### Crystals of space group P3m1 that contain tellurium: volume per atom and Young's modulus

The volume per atom and Young's modulus given here for 12 crystals of space group P3m1 that contain tellurium are computed values. They come from PET-OMat-S calculations carried out with UPET.

\begin{tabular}{lrr}
\hline
crystal & volume per atom (Å³) & Young's modulus (GPa) \\
\hline
Zn2Be2Te2SeS & 22.536 & 70.78 \\
Zn6TeSe5 & 24.608 & 64.54 \\
Zn3Te2Se & 27.569 & 56.66 \\
Mg2Zn2TeS3 & 23.967 & 56.57 \\
MnFePb4Te2Se4 & 27.533 & 50.81 \\
NiPdTeSe & 18.711 & 46.28 \\
Zn5Hg3Te8 & 32.215 & 45.62 \\
Mg2Cd4Te3S3 & 30.023 & 38.47 \\
Mg2Hg4Te3S3 & 30.482 & 37.13 \\
Hg3TeSe2 & 32.850 & 36.31 \\
Hg8Te3Se4S & 32.604 & 35.21 \\
MgCdTe2 & 35.418 & 33.96 \\
\hline
\end{tabular}

- In this table, the volume per atom mostly falls as the Young's modulus rises. A few crystals may depart from this.
- Compare Zn6TeSe5 with NiPdTeSe. The Young's modulus is 64.54 GPa for Zn6TeSe5 and 46.28 GPa for NiPdTeSe. The volume per atom, however, is 24.608 Å³ for Zn6TeSe5 and 18.711 Å³ for NiPdTeSe, so that of Zn6TeSe5 is larger.
- NiPdTeSe and Zn5Hg3Te8 have nearly the same Young's modulus, at 46.28 GPa and 45.62 GPa. Their volumes per atom differ clearly, at 18.711 Å³ and 32.215 Å³.
- The volume per atom of MgCdTe2 is the largest in this set, at 35.418 Å³. At the other end, NiPdTeSe has a volume per atom of 18.711 Å³.